Calculations with PBEsol in Quantum ESPRESSO 7.5 gave the distance to the site's neighbours, change in volume per atom and substitution energy of 9 boron-doped crystals, which are listed here.

| crystal | crystal structure | defect | mean distance to neighbours (Å) | change in volume (%) | substitution energy (eV) |
|---|---|---|---|---|---|
| Si | diamond | B-doped, cell of 32 atoms | 2.05 | -2.950 | 0.577 |
| Nb4C3 | R-3m | B-doped, cell of 28 atoms | 2.26 | 0.524 | 0.388 |
| Si5C | I-4m2 | B-doped, cell of 30 atoms | 2.11 | 0.994 | -0.721 |
| Ta2C | CdI2 type | B-doped, cell of 27 atoms | 2.21 | 0.533 | 0.722 |
| Ti4CN3 | R-3m | B-doped, cell of 32 atoms | 2.15 | 0.701 | 1.026 |
| Si2GeN4 | Pm | B-doped, cell of 28 atoms | 1.61 | -2.443 | 2.764 |
| ZrN | rock salt | B-doped, cell of 54 atoms | 2.30 | 0.760 | 2.806 |
| InMo6Se8 | R-3 | B-doped, cell of 30 atoms | 2.10 | -0.875 | 2.947 |
| Hf3TiC4 | Pm-3m | B-doped, cell of 32 atoms | 2.32 | 0.619 | 1.075 |

Of the crystals listed, B-doped InMo6Se8 has the highest substitution energy (2.947 eV) and B-doped Si5C the lowest substitution energy (-0.721 eV). The substitution energy varies without clear dependence on the change in volume per atom in this table. For the 5 crystals that contain carbon, the mean substitution energy is 0.498 eV. For the remaining crystals it is 2.273 eV.

The defects considered are neutral. Their energies are given relative to the pure elements as the source and sink of atoms.